# Computed density of states near the Fermi level, volume per atom and density for a set of crystals that contain silver

The following table summarises calculated density of states near the Fermi level, volume per atom and density for 8 crystals that contain silver, obtained with vdW-DF-C09 in SIESTA 5.4.2. The column for the mean atomic mass requires no calculation, as its values are determined by the chemical formula alone.

| crystal | structure | DOS within 0.2 eV of the Fermi level (states/eV per atom) | mean atomic mass (u) | volume per atom (Å³) | density (g/cm³) |
|---|---|---|---|---|---|
| CaAgGe | P-62m | 0.507 | 73.5 | 20.9 | 5.85 |
| ScAg | CsCl type | 0.807 | 76.4 | 19.2 | 6.61 |
| Ag2BC2 | I4/mmm | 0.364 | 50.1 | 12.3 | 6.75 |
| InAg2IN2 | I-4m2 | 0.337 | 80.9 | 17.6 | 7.63 |
| ZrAg5Sn2 | Pmm2 | 0.440 | 108.5 | 19.0 | 9.46 |
| InCu2Ag | F-43m | 0.260 | 87.4 | 15.2 | 9.57 |
| CdAg | CsCl type | 0.246 | 110.1 | 18.1 | 10.10 |
| HfAg5Sn2 | Pmm2 | 0.430 | 119.4 | 18.9 | 10.47 |

Sorting the crystals by density of states near the Fermi level reveals a general tendency for the volume per atom to be larger where the density of states near the Fermi level is higher. A counterexample is provided by Ag2BC2, whose density of states near the Fermi level of 0.364 states/eV per atom is higher than the 0.246 states/eV per atom of CdAg, while its volume per atom of 12.3 Å³ is smaller than that of CdAg, which is 18.1 Å³. The volume per atom ranges from 12.3 Å³ for Ag2BC2 to 20.9 Å³ for CaAgGe.